Below you will find 12 films that contain tellurium, each with its electron affinity, ionisation energy and band gap as calculated in GPAW 26.7.0 with LDA. For the crystal structures, a relaxation with another method, PBEsol, was done first.

```
crystal,crystal structure,film,electron affinity (eV),ionisation energy (eV),band gap (eV)
Zn2TeSe(11-20),P3m1,4.1 Å,3.07,5.948,2.881
Cd3TeSe2(11-20),P3m1,8.8 Å,4.52,5.722,1.197
ZnGa2TeS3(101),–,"9 Å, Te at the surface",4.20,5.614,1.419
TeO2(001),P4_12_12,9.3 Å,3.18,5.591,2.412
In4Te3O3(010),Cm,6.3 Å,5.06,5.550,0.492
ZnTe(11-20),wurtzite,10.7 Å,3.64,5.481,1.841
LiBiTeSe(100),Pmn2_1,4.5 Å,3.90,5.071,1.169
TlBiTeSe(11-20),R3m,4.4 Å,3.84,5.003,1.161
Sb4Te3Se3(010),C2/m,8.3 Å,4.08,4.896,0.818
GeSnTe2(010),Cm,6.4 Å,4.25,4.649,0.402
Al2TeC(11-20),R3m,5.4 Å,4.43,4.580,0.149
Sn2Pb3Te3Se2(010),Imm2,12.5 Å,3.73,4.320,0.591
```

- The electron affinity is largest for In4Te3O3(010) (5.06 eV) and smallest for Zn2TeSe(11-20) (3.07 eV).
- There is a tendency for a larger band gap to go with a smaller electron affinity. It is a tendency, not a strict rule.
- Compare Cd3TeSe2(11-20) with Sn2Pb3Te3Se2(010): the band gap is 1.197 eV for Cd3TeSe2(11-20) and 0.591 eV for Sn2Pb3Te3Se2(010), so Cd3TeSe2(11-20) has the larger band gap. Even so, its electron affinity of 4.52 eV is larger than the 3.73 eV of Sn2Pb3Te3Se2(010).